## Transverse speed of sound, minimum optical phonon frequency and Young's modulus in a set of crystals that contain palladium

The table below gives the transverse speed of sound, minimum optical phonon frequency and Young's modulus of 12 crystals that contain palladium, calculated with PET-MAD-S 1.6 in UPET 0.3.1.

| crystal | structure | transverse speed of sound (km/s) | min. optical phonon at Γ (cm⁻¹) | Young's modulus (GPa) |
|---|---|---|---|---|
| Zn2PdRu | Pmm2 | 2.4 | 72 | 156.42 |
| Pd2GeSn | Pmn2_1 | 1.9 | 77 | 90.97 |
| AuPdSnBi | P3m1 | 1.1 | 53 | 39.38 |
| CuAgPdSn | Pmn2_1 | 1.5 | 50 | 67.36 |
| Au2PdPt | P2/m | 1.4 | 34 | 99.46 |
| Al3GaPd4 | R3 | 2.8 | 112 | 164.23 |
| ThPd | Pnma | 1.3 | 38 | 52.00 |
| Ti2PdPtSi4 | Pm | 2.4 | 72 | 111.39 |
| InAuPd2Sn | P3m1 | 1.6 | 56 | 79.12 |
| Pd2SiSn | Pmn2_1 | 2.3 | 81 | 123.15 |
| Ag2AuPd | Pmm2 | 1.6 | 61 | 94.05 |
| AgAuPd6Sn4 | P-3m1 | 1.4 | 27 | 65.57 |

The transverse speed of sound is highest for Al3GaPd4 and lowest for AuPdSnBi, with values of 2.8 km/s and 1.1 km/s. As a rule, the Young's modulus is higher where the transverse speed of sound is higher, though the trend is not strict. One exception is InAuPd2Sn. Its transverse speed of sound of 1.6 km/s is higher than the 1.4 km/s of Au2PdPt, but its Young's modulus, 79.12 GPa, is lower than that of Au2PdPt, 99.46 GPa.